A table of arsenic-doped crystals with their maximum gap near the Fermi level and distance to the site's neighbours

In this exercise we examine 6 arsenic-doped crystals. The table reports their maximum gap near the Fermi level and distance to the site's neighbours, each calculated with r2SCAN as implemented in the unnamed code.

```
crystal  crystal structure                      defect  max. gap near the Fermi level (eV)  mean distance to neighbours (Å)
Ca3GeO               Pm-3m  As-doped, cell of 40 atoms                                0.31                           3.3519
HgTe           zinc blende  As-doped, cell of 32 atoms                                0.34                           2.8306
AlSb           zinc blende  As-doped, cell of 54 atoms                                0.60                           2.7898
SnS                   Pnma  As-doped, cell of 32 atoms                                0.84                           2.7170
Ga7InP8              I-4m2  As-doped, cell of 32 atoms                                1.71                           2.4470
SnO2                  Pbcn  As-doped, cell of 24 atoms                                0.61                           2.2856
```

Of the crystals in the table, As-doped Ga7InP8 has the largest maximum gap near the Fermi level, at 1.71 eV, and As-doped Ca3GeO the smallest, at 0.31 eV. On the whole, crystals with a larger distance to the site's neighbours have a smaller maximum gap near the Fermi level. Consider, as a counterexample, As-doped SnS and As-doped SnO2. The distance to the site's neighbours is 2.7170 Å for As-doped SnS and 2.2856 Å for As-doped SnO2, whereas the maximum gap near the Fermi level is 0.84 eV and 0.61 eV, so the maximum gap near the Fermi level of As-doped SnS is larger despite its larger distance to the site's neighbours.